Point defects in crystals that contain selenium: calculated defect formation energy and maximum gap near the Fermi level

The defect formation energy and maximum gap near the Fermi level of 15 point defects in crystals that contain selenium were calculated with PBEsol, using GPAW 26.7.0, and are collected in the table.

```json
[
  {"crystal": "Zn6SeS5", "crystal structure": "P3m1", "defect": "Zn vacancy (site 6 of 6), cell of 35 atoms", "defect formation energy (eV)": 4.061, "max. gap near the Fermi level (eV)": 1.68},
  {"crystal": "Zn2SeS", "crystal structure": "R3m", "defect": "S interstitial, cell of 29 atoms", "defect formation energy (eV)": 1.814, "max. gap near the Fermi level (eV)": 1.57},
  {"crystal": "Zn5Se2S3", "crystal structure": "R3m", "defect": "S vacancy (site 1 of 3), cell of 29 atoms", "defect formation energy (eV)": 3.679, "max. gap near the Fermi level (eV)": 1.55},
  {"crystal": "Al2Se3", "crystal structure": "Cc", "defect": "Se vacancy (site 2 of 3), cell of 29 atoms", "defect formation energy (eV)": 1.897, "max. gap near the Fermi level (eV)": 1.46},
  {"crystal": "AlAgTeSe", "crystal structure": "I2_12_12_1", "defect": "Ag vacancy, cell of 31 atoms", "defect formation energy (eV)": 0.700, "max. gap near the Fermi level (eV)": 1.11},
  {"crystal": "Ga2Se3", "crystal structure": "Cc", "defect": "Ga vacancy (site 2 of 2), cell of 29 atoms", "defect formation energy (eV)": 1.440, "max. gap near the Fermi level (eV)": 0.97},
  {"crystal": "Cd2SeS", "crystal structure": "P3m1", "defect": "Cd vacancy (next to 3 S and 1 Se), cell of 31 atoms", "defect formation energy (eV)": 3.703, "max. gap near the Fermi level (eV)": 0.90},
  {"crystal": "Cd6SeS5", "crystal structure": "Cm", "defect": "Li interstitial, cell of 25 atoms", "defect formation energy (eV)": -0.150, "max. gap near the Fermi level (eV)": 0.83},
  {"crystal": "NaCuSe", "crystal structure": "P4/nmm", "defect": "Se vacancy, cell of 23 atoms", "defect formation energy (eV)": 2.639, "max. gap near the Fermi level (eV)": 0.83},
  {"crystal": "Cd3Te2Se", "crystal structure": "Pm", "defect": "Cd vacancy (site 6 of 6), cell of 23 atoms", "defect formation energy (eV)": 2.644, "max. gap near the Fermi level (eV)": 0.73},
  {"crystal": "Pb5SeS4", "crystal structure": "R-3m", "defect": "S vacancy (site 1 of 2), cell of 29 atoms", "defect formation energy (eV)": 2.084, "max. gap near the Fermi level (eV)": 0.66},
  {"crystal": "BiSb3Se6", "crystal structure": "–", "defect": "Bi-on-Sb antisite (site 1 of 3), sheet, cell of 20 atoms", "defect formation energy (eV)": -0.296, "max. gap near the Fermi level (eV)": 0.58},
  {"crystal": "InSbTe2Se", "crystal structure": "–", "defect": "Te-on-Se antisite, sheet, cell of 35 atoms", "defect formation energy (eV)": 0.411, "max. gap near the Fermi level (eV)": 0.43},
  {"crystal": "BiSb3Te3Se3", "crystal structure": "–", "defect": "Se-on-Sb antisite (next to 3 Se and 3 Te), sheet, cell of 20 atoms", "defect formation energy (eV)": 1.172, "max. gap near the Fermi level (eV)": 0.34},
  {"crystal": "Bi2SeO2", "crystal structure": "I4/mmm", "defect": "Bi interstitial, cell of 26 atoms", "defect formation energy (eV)": 5.589, "max. gap near the Fermi level (eV)": 0.28}
]
```

In this set, maximum gap near the Fermi level and defect formation energy do not appear to be related in any clear way. The maximum gap near the Fermi level ranges from 0.28 eV for the Bi interstitial in Bi2SeO2 to 1.68 eV for the Zn vacancy in Zn6SeS5. The mean maximum gap near the Fermi level is 1.60 eV among the 3 crystals that contain zinc and 0.76 eV among the remainder. The defects considered carry no charge, and the energies refer to exchange of atoms with the pure elements.